Point defects in crystals that contain tantalum: maximum shift of a host atom, outward shift of the neighbours and defect formation energy

Listed are 6 point defects in crystals that contain tantalum with their maximum shift of a host atom, outward shift of the neighbours and defect formation energy, all computed at the PET-OMAD-S level in UPET 0.3.1.

```json
[
  {"crystal": "TiTa3Nb2N6", "crystal structure": "Amm2", "defect": "Nb vacancy (site 1 of 2), cell of 23 atoms", "max. shift of a host atom (Å)": 0.06, "mean outward shift of neighbours (Å)": 0.058, "defect formation energy (eV)": 2.14},
  {"crystal": "Ta3NbC4", "crystal structure": "Cmmm", "defect": "Ta vacancy (site 1 of 2), cell of 31 atoms", "max. shift of a host atom (Å)": 0.08, "mean outward shift of neighbours (Å)": 0.009, "defect formation energy (eV)": 4.33},
  {"crystal": "TaRe", "crystal structure": "Cmmm", "defect": "Ta vacancy, cell of 31 atoms", "max. shift of a host atom (Å)": 0.08, "mean outward shift of neighbours (Å)": -0.053, "defect formation energy (eV)": 2.85},
  {"crystal": "Ta7Nb9", "crystal structure": "Pm-3m", "defect": "Ta vacancy (site 1 of 3), cell of 31 atoms", "max. shift of a host atom (Å)": 0.10, "mean outward shift of neighbours (Å)": -0.099, "defect formation energy (eV)": 2.52},
  {"crystal": "TiTaSi4", "crystal structure": "F222", "defect": "Si vacancy (10-fold site), cell of 35 atoms", "max. shift of a host atom (Å)": 0.10, "mean outward shift of neighbours (Å)": -0.016, "defect formation energy (eV)": 2.25},
  {"crystal": "Hf6Ta2TeSe14S", "crystal structure": "–", "defect": "Hf vacancy (site 3 of 4), sheet, cell of 23 atoms", "max. shift of a host atom (Å)": 0.37, "mean outward shift of neighbours (Å)": -0.094, "defect formation energy (eV)": 5.02}
]
```

Crystals with a larger outward shift of the neighbours mostly have a smaller maximum shift of a host atom. The Si vacancy in TiTaSi4 and the Ta vacancy in TaRe run against the tendency. The Si vacancy in TiTaSi4 has the larger outward shift of the neighbours, -0.016 Å against -0.053 Å, yet the larger maximum shift of a host atom, 0.10 Å against 0.08 Å. Averaged over the 3 crystals that contain niobium, the maximum shift of a host atom is 0.08 Å. Over the others it is 0.18 Å. The energies given are for neutral defects, taking the pure elements as the source and sink of exchanged atoms.